Calculated minimum direct gap, density and mean nearest-neighbour distance for crystals that contain zinc

We calculated the minimum direct gap, density and mean nearest-neighbour distance of 10 crystals that contain zinc with PBEsol. The runs were done in Quantum ESPRESSO. The table below collects the results.

| crystal | minimum direct gap (eV) | density (g/cm³) | mean nearest-neighbour distance (Å) |
|---|---|---|---|
| SrZnO2 (Pnma) | 2.2 | 5.7 | 2.104 |
| ZnAlGaS4 (I-4) | 2.8 | 3.4 | 2.276 |
| Zn2SeS (Cm) | 1.6 | 4.9 | 2.347 |
| CdZnS2 (P-6m2) | 0.8 | 4.7 | 2.422 |
| ZnPtF6 (R-3m) | 2.7 | 4.3 | 1.968 |
| Zn2CdHgTe4 (R3m) | 0.2 | 6.4 | 2.693 |
| Zn2SeS (R3m) | 1.4 | 4.9 | 2.346 |
| ZnGeO3 (R-3) | 2.6 | 6.2 | 1.903 |
| Mg3ZnS4 (P4/mmm) | 1.6 | 3.3 | 2.541 |
| Zn6TeSe3S2 (P3m1) | 0.3 | 5.1 | 2.394 |

At 2.8 eV, ZnAlGaS4 shows the largest minimum direct gap of the set. Zn2CdHgTe4 shows the smallest, with 0.2 eV. In most cases, the crystals with a larger mean nearest-neighbour distance have a smaller minimum direct gap. Compare ZnAlGaS4 with ZnGeO3. The mean nearest-neighbour distance is larger for ZnAlGaS4 (2.276 Å against 1.903 Å). The minimum direct gap is larger for ZnAlGaS4 (2.8 eV against 2.6 eV). The trend likewise fails for Mg3ZnS4 and Zn6TeSe3S2. With 2.541 Å against 2.394 Å, Mg3ZnS4 has the larger mean nearest-neighbour distance. The minimum direct gap of Mg3ZnS4 (1.6 eV) is still larger than that of Zn6TeSe3S2 (0.3 eV).